Calculated minimum optical phonon frequency, maximum zone-centre phonon frequency without LO shift and density of elemental crystals

This table gives the minimum optical phonon frequency, maximum zone-centre phonon frequency without LO shift and density for 12 elemental crystals. The values come from calculations with r2SCAN, done in VASP 6.6.1.

```
crystal  structure  min. optical phonon at Γ (cm⁻¹)  max. phonon at Γ, no LO shift (cm⁻¹)  density (g/cm³)
Sn            Ia-3                            41.86                                   172            6.130
Be             hcp                           477.76                                   722            1.889
Au            R-3m                            30.04                                   117           18.588
S           P3_121                            92.80                                   493            1.945
C             Ia-3                           775.06                                  1360            3.569
Al            Ia-3                          −117.13                                   360            1.896
Bi            R-3m                            87.57                                   114            9.478
Sn            Cmcm                            17.50                                   205            5.173
Pb             hcp                            19.43                                    57           11.125
Nb           Fd-3m                           125.33                                   343            8.252
Ru        P6_3/mmc                           106.95                                   230           12.347
Si            C2/m                            99.46                                   543            2.231
```

Of all crystals in the table, Au has the highest density, at 18.588 g/cm³. The lowest density belongs to Be, at 1.889 g/cm³. In most cases, a higher density goes with a lower maximum zone-centre phonon frequency without LO shift. C does not fit the pattern when set beside Al. Its density is higher (3.569 g/cm³ against 1.896 g/cm³). Its maximum zone-centre phonon frequency without LO shift is higher (1360 cm⁻¹ against 360 cm⁻¹). In this table, an imaginary frequency is listed as a negative number. Such a frequency shows that the structure is not stable in this form.